## Computed volume per atom, formation energy and density of states near the Fermi level of crystals that contain nitrogen

I calculated the volume per atom, formation energy and density of states near the Fermi level of 16 crystals that contain nitrogen with r2SCAN, using VASP 6.6.1, and collected the results in the following table. Unlike the other columns, the mean atomic mass did not come from the calculations, since it follows from the formula alone.

| crystal | volume per atom (Å³) | formation energy (eV/atom) | mean atomic mass (u) | DOS within 0.2 eV of the Fermi level (states/eV per atom) |
|---|---|---|---|---|
| Ti3CN2 (I4/mmm) | 9.727 | -1.6965 | 30.6 | 0.342 |
| GaN (WC type) | 9.943 | 0.3291 | 41.9 | 0.186 |
| HfTi4N5 (Immm) | 9.991 | -1.9668 | 44.0 | 0.404 |
| MoN (P6_3/mmc) | 10.028 | -0.5338 | 55.0 | 0.356 |
| ZrTiTa2N4 (Pmm2) | 10.736 | -1.5648 | 69.6 | 0.342 |
| ZrMo2N3 (Immm) | 10.946 | -0.8011 | 54.2 | 0.471 |
| Zr2HfCrN4 (C2/m) | 11.215 | -1.6358 | 58.6 | 0.328 |
| TaVCN (P-6m2) | 11.604 | -0.8324 | 64.5 | 0.521 |
| Hf5NO4 (R-3m) | 11.735 | -2.2334 | 97.0 | 0.337 |
| Hf3BN2 (Immm) | 12.259 | -1.6383 | 95.7 | 0.203 |
| Zr4CN3 (Cmmm) | 12.328 | -1.8007 | 52.4 | 0.277 |
| TaNbN (Cm) | 13.394 | -1.0671 | 96.0 | 0.345 |
| HfTiN (Pmn2_1) | 13.816 | -1.4129 | 80.1 | 0.428 |
| HfTaN (P4/nmm) | 14.437 | -0.8304 | 124.5 | 0.418 |
| CsWN2F (P4/mmm) | 14.751 | -0.7307 | 72.8 | 0.372 |
| In2PN (R3m) | 20.403 | -0.0517 | 68.7 | 0.092 |

When the crystals were compared, those with a higher mean atomic mass mostly also had a larger volume per atom. ZrTiTa2N4 and Zr4CN3 went against this. With 69.6 u, ZrTiTa2N4 had a higher mean atomic mass than Zr4CN3, which had 52.4 u. Even so, the volume per atom of ZrTiTa2N4, 10.736 Å³, was smaller than that of Zr4CN3, 12.328 Å³. With a mean atomic mass of 69.6 u, ZrTiTa2N4 was almost level with In2PN, which had 68.7 u. The volume per atom of the two, however, was 10.736 Å³ and 20.403 Å³, a clear difference.

Calculations like these said nothing about whether the crystals can all be made. Some of them have never been more than paper structures.